### Molybdenum vacancies in crystals that contain sulfur: maximum shift of a host atom, defect formation energy and outward shift of the neighbours

The following table contains calculated values: the maximum shift of a host atom, defect formation energy and outward shift of the neighbours of 17 molybdenum vacancies in crystals that contain sulfur, obtained with PBE+D3(BJ) in VASP.

| crystal | crystal structure | defect | max. shift of a host atom (Å) | defect formation energy (eV) | mean outward shift of neighbours (Å) |
|---|---|---|---|---|---|
| W3MoS8 | P-6m2 | Mo vacancy, cell of 47 atoms | 0.03 | 6.94 | −0.015 |
| WMoS4 | P-6m2 | Mo vacancy, +2% biaxial strain in the (0001) plane, cell of 23 atoms | 0.05 | 6.88 | 0.016 |
| MoS2 | P6_3/mmc | Mo vacancy, +2.4% biaxial strain in the (0001) plane, cell of 23 atoms | 0.05 | 6.84 | 0.022 |
| VMoSe2S2 | P-6m2 | Mo vacancy, cell of 23 atoms | 0.05 | 6.86 | 0.021 |
| TiMoS4 | P-6m2 | Mo vacancy, cell of 23 atoms | 0.06 | 6.90 | 0.036 |
| WMoTeS3 | Imm2 | Mo vacancy (site 1 of 2), cell of 23 atoms | 0.09 | 6.56 | 0.016 |
| MoSeS | P-6m2 | Mo vacancy (next to 6 Se), cell of 23 atoms | 0.09 | 5.09 | −0.091 |
| NbWMo2S8 | P3m1 | Mo vacancy (site 2 of 2), cell of 35 atoms | 0.09 | 6.93 | 0.054 |
| W2Mo2Se3S5 | P3m1 | Mo vacancy (site 1 of 2), cell of 35 atoms | 0.10 | 6.78 | 0.071 |
| WMoSe2S2 | P-6m2 | Mo vacancy, −1.5% biaxial strain in the (0001) plane, cell of 23 atoms | 0.10 | 4.91 | −0.101 |
| WMoSeS3 | Cm | Mo vacancy, cell of 35 atoms | 0.12 | 6.49 | −0.015 |
| Mo4Se3S5 | P3m1 | Mo vacancy (site 2 of 4), cell of 35 atoms | 0.12 | 5.19 | −0.110 |
| Mo2TeS3 | P3m1 | Mo vacancy (next to 3 S and 3 Te), cell of 23 atoms | 0.14 | 3.91 | −0.067 |
| Mo4TeSe3S4 | P3m1 | Mo vacancy (site 3 of 4), cell of 35 atoms | 0.18 | 5.70 | 0.020 |
| WMoTe2S2 | P3m1 | Mo vacancy (next to 3 S and 3 Te), cell of 35 atoms | 0.20 | 3.89 | −0.037 |
| Mo4SeS7 | Pm | Mo vacancy (site 1 of 4), cell of 23 atoms | 0.49 | 6.07 | −0.024 |
| Mo4Se7S | Cm | Mo vacancy (site 4 of 4), cell of 23 atoms | 0.50 | 5.03 | −0.014 |

As the defect formation energy increases, the outward shift of the neighbours mostly increases too. An exception is the Mo vacancy in W3MoS8. Its defect formation energy of 6.94 eV exceeds the 6.78 eV of the Mo vacancy in W2Mo2Se3S5, but its outward shift of the neighbours, −0.015 Å, is smaller than that of the Mo vacancy in W2Mo2Se3S5, 0.071 Å. Another case that does not follow the tendency concerns the Mo vacancy in Mo4Se3S5 and the Mo vacancy in WMoTe2S2. The Mo vacancy in Mo4Se3S5 has the higher defect formation energy of the two (5.19 eV compared with 3.89 eV), whereas its outward shift of the neighbours is smaller, at −0.110 Å compared with −0.037 Å for the Mo vacancy in WMoTe2S2. The Mo vacancy in W2Mo2Se3S5 shows the largest outward shift of the neighbours in the table (0.071 Å), while the smallest belongs to the Mo vacancy in Mo4Se3S5 (−0.110 Å). All defects considered are neutral. Their energies are given for atoms exchanged with the pure elements.